We calculated the shear modulus, band gap and longitudinal speed of sound of 7 crystals of four elements. The calculations used PBEsol and were run in CP2K 2026.2.

\begin{tabular}{lrrrr}
\hline
crystal & structure & shear modulus (GPa) & band gap (eV) & longitudinal speed of sound (km/s) \\
\hline
HfTiSe2S2 & C2 & 8.2 & 1.21 & 2.36 \\
Ba2CuTeSe6 & I4/m & 13.9 & 0.00 & 3.42 \\
GeSnTeS & R3m & 27.2 & 0.21 & 3.76 \\
Sr2CaAsBr3 & P4/mmm & 20.8 & 1.25 & 3.97 \\
LuTaPb2O6 & R3 & 39.5 & 1.63 & 4.12 \\
SrCa2AsBr3 & P4/mmm & 22.2 & 1.17 & 4.18 \\
CuGeTeSe & P4/mmm & 35.4 & 0.00 & 4.21 \\
\hline
\end{tabular}

In general, a higher longitudinal speed of sound goes with a higher shear modulus. Sr2CaAsBr3 and GeSnTeS break the tendency. With 3.97 km/s, Sr2CaAsBr3 has a higher longitudinal speed of sound than GeSnTeS, which has 3.76 km/s. Yet the shear modulus of Sr2CaAsBr3, 20.8 GPa, is lower than that of GeSnTeS, 27.2 GPa. The highest shear modulus belongs to LuTaPb2O6, at 39.5 GPa. The lowest belongs to HfTiSe2S2, at 8.2 GPa.

The band gaps here come from PBEsol. They are usually smaller than measured values.